Computed Young's modulus, longitudinal speed of sound and volume per atom for crystals that contain boron

The table below holds the Young's modulus, longitudinal speed of sound and volume per atom of 8 crystals that contain boron. All values were calculated with r2SCAN in VASP 6.6.1.

| crystal | structure | Young's modulus (GPa) | longitudinal speed of sound (km/s) | volume per atom (Å³) |
|---|---|---|---|---|
| Sc3InB | Pm-3m | 145 | 6.2 | 20.6 |
| AlBP2 | R3m | 190 | 9.1 | 16.0 |
| InBPN | P3m1 | 202 | 6.9 | 13.9 |
| B4BiP3 | Amm2 | 286 | 7.6 | 13.6 |
| GaB2PN2 | P3m1 | 293 | 9.3 | 9.8 |
| LuYB4C4 | P4/m | 317 | 7.8 | 10.0 |
| NiB | Cmcm | 318 | 7.7 | 7.9 |
| Ga3BN4 | P-43m | 363 | 8.6 | 9.8 |

The volume per atom ranges from 7.9 Å³ for NiB to 20.6 Å³ for Sc3InB. Where the Young's modulus is higher, the volume per atom is mostly smaller. An exception is LuYB4C4: its Young's modulus is higher than that of GaB2PN2 (317 GPa against 293 GPa), yet its volume per atom is larger (10.0 Å³ against 9.8 Å³).

Whether every one of these crystals can be made is not settled by such calculations. Some exist only on paper.